**Computed change in volume per atom, distance to the site's neighbours and maximum atomic spin moment of point defects in crystals that contain sulfur**

For 7 point defects in crystals that contain sulfur, I calculated the change in volume per atom, distance to the site's neighbours and maximum atomic spin moment with PBE+D3(BJ) in VASP, and the results are in the table below.

```
crystal     crystal structure                      defect  change in volume (%)  mean distance to neighbours (Å)  max. spin moment of an atom (μB)
WMo3S8                   Imm2  Fe-doped, cell of 24 atoms                −0.595                           2.3238                             1.756
WS2                  P6_3/mmc  Fe-doped, cell of 24 atoms                −0.523                           2.3319                             1.743
Ga2In2Se3S               P3m1  Co-doped, cell of 32 atoms                −2.444                           2.3422                             1.698
VSbS4                   P-6m2  Hf-doped, cell of 24 atoms                 2.953                           2.5380                             1.024
La4Te3S3                  R3m  Sb-doped, cell of 30 atoms                −0.920                           3.1894                             0.246
Sn4SeS7                    Pm  As-doped, cell of 24 atoms                −0.074                           2.7413                             0.220
Al2SeS                  P-6m2                     12.5% P                −0.907                           2.2955                             0.164
```

Of all the crystals here, Sb-doped La4Te3S3 has the largest distance to the site's neighbours (3.1894 Å) and Al2SeS with 12.5% P the smallest (2.2955 Å). Between the distance to the site's neighbours and the maximum atomic spin moment there is no clear connection in these results.